For 16 platinum-doped crystals, we worked out the distance to the site's neighbours, change in volume per atom, substitution energy and maximum gap near the Fermi level. The method was r2SCAN, and the program was the unnamed code. The table shows the values.

```json
[
  {"crystal": "SrTiO3", "crystal structure": "I4/mcm", "defect": "Pt-doped, cell of 40 atoms", "mean distance to neighbours (Å)": 1.991, "change in volume (%)": 0.31, "substitution energy (eV)": 8.492, "max. gap near the Fermi level (eV)": 2.14},
  {"crystal": "ZrO2", "crystal structure": "P4_2/nmc", "defect": "Pt-doped, cell of 48 atoms", "mean distance to neighbours (Å)": 2.011, "change in volume (%)": 1.15, "substitution energy (eV)": 10.482, "max. gap near the Fermi level (eV)": 2.70},
  {"crystal": "ZnO", "crystal structure": "wurtzite", "defect": "Pt-doped, cell of 36 atoms", "mean distance to neighbours (Å)": 2.170, "change in volume (%)": 1.09, "substitution energy (eV)": 5.312, "max. gap near the Fermi level (eV)": 0.63},
  {"crystal": "MgSe", "crystal structure": "zinc blende", "defect": "Pt-doped, cell of 54 atoms", "mean distance to neighbours (Å)": 2.537, "change in volume (%)": -0.30, "substitution energy (eV)": 4.617, "max. gap near the Fermi level (eV)": 1.54},
  {"crystal": "ZnTe", "crystal structure": "zinc blende", "defect": "Pt-doped, cell of 32 atoms", "mean distance to neighbours (Å)": 2.620, "change in volume (%)": -0.39, "substitution energy (eV)": 2.172, "max. gap near the Fermi level (eV)": 1.06},
  {"crystal": "CuSbS2", "crystal structure": "Pnma", "defect": "Pt-doped, cell of 32 atoms", "mean distance to neighbours (Å)": 2.483, "change in volume (%)": 1.49, "substitution energy (eV)": 1.055, "max. gap near the Fermi level (eV)": 0.55},
  {"crystal": "Ni2SiO4", "crystal structure": "spinel", "defect": "Pt-doped, cell of 28 atoms", "mean distance to neighbours (Å)": 2.226, "change in volume (%)": 3.70, "substitution energy (eV)": 4.370, "max. gap near the Fermi level (eV)": 0.79},
  {"crystal": "Cu2O", "crystal structure": "Pn-3m", "defect": "Pt-doped, cell of 24 atoms", "mean distance to neighbours (Å)": 2.033, "change in volume (%)": 1.23, "substitution energy (eV)": 0.859, "max. gap near the Fermi level (eV)": 0.53},
  {"crystal": "LiNb3O8", "crystal structure": "Cmcm", "defect": "Pt-doped, cell of 48 atoms", "mean distance to neighbours (Å)": 1.974, "change in volume (%)": -0.33, "substitution energy (eV)": 5.168, "max. gap near the Fermi level (eV)": 1.77},
  {"crystal": "PbTiO3", "crystal structure": "P4mm", "defect": "Pt-doped, cell of 30 atoms", "mean distance to neighbours (Å)": 1.997, "change in volume (%)": -3.92, "substitution energy (eV)": 8.877, "max. gap near the Fermi level (eV)": 2.29},
  {"crystal": "CuPN2", "crystal structure": "I-42d", "defect": "Pt-doped, cell of 32 atoms", "mean distance to neighbours (Å)": 2.187, "change in volume (%)": 1.88, "substitution energy (eV)": 2.783, "max. gap near the Fermi level (eV)": 0.95},
  {"crystal": "SiC", "crystal structure": "zinc blende", "defect": "Pt-doped, cell of 32 atoms", "mean distance to neighbours (Å)": 2.059, "change in volume (%)": 1.92, "substitution energy (eV)": 5.308, "max. gap near the Fermi level (eV)": 1.20},
  {"crystal": "SiO2", "crystal structure": "P4_2/mnm", "defect": "Pt-doped, cell of 48 atoms", "mean distance to neighbours (Å)": 1.943, "change in volume (%)": 2.50, "substitution energy (eV)": 7.862, "max. gap near the Fermi level (eV)": 3.48},
  {"crystal": "GeO2", "crystal structure": "P4_2/mnm", "defect": "Pt-doped, cell of 24 atoms", "mean distance to neighbours (Å)": 1.978, "change in volume (%)": 2.28, "substitution energy (eV)": 3.728, "max. gap near the Fermi level (eV)": 2.15},
  {"crystal": "CdSiP2", "crystal structure": "I-42d", "defect": "Pt-doped, cell of 40 atoms", "mean distance to neighbours (Å)": 2.362, "change in volume (%)": -1.57, "substitution energy (eV)": 0.419, "max. gap near the Fermi level (eV)": 0.64},
  {"crystal": "BaNiO2", "crystal structure": "Cmcm", "defect": "Pt-doped, cell of 32 atoms", "mean distance to neighbours (Å)": 2.040, "change in volume (%)": 1.89, "substitution energy (eV)": 1.220, "max. gap near the Fermi level (eV)": 0.74}
]
```

Pt-doped Ni2SiO4 has the largest change in volume per atom in the table, at 3.70 %. Pt-doped PbTiO3 has the smallest change in volume per atom, at −3.92 %. We see no clear link between the distance to the site's neighbours and the change in volume per atom here. Compare Pt-doped SrTiO3 and Pt-doped PbTiO3. Their distance to the site's neighbours is nearly equal, at 1.991 Å and 1.997 Å. Their change in volume per atom differs clearly, at 0.31 % and −3.92 %.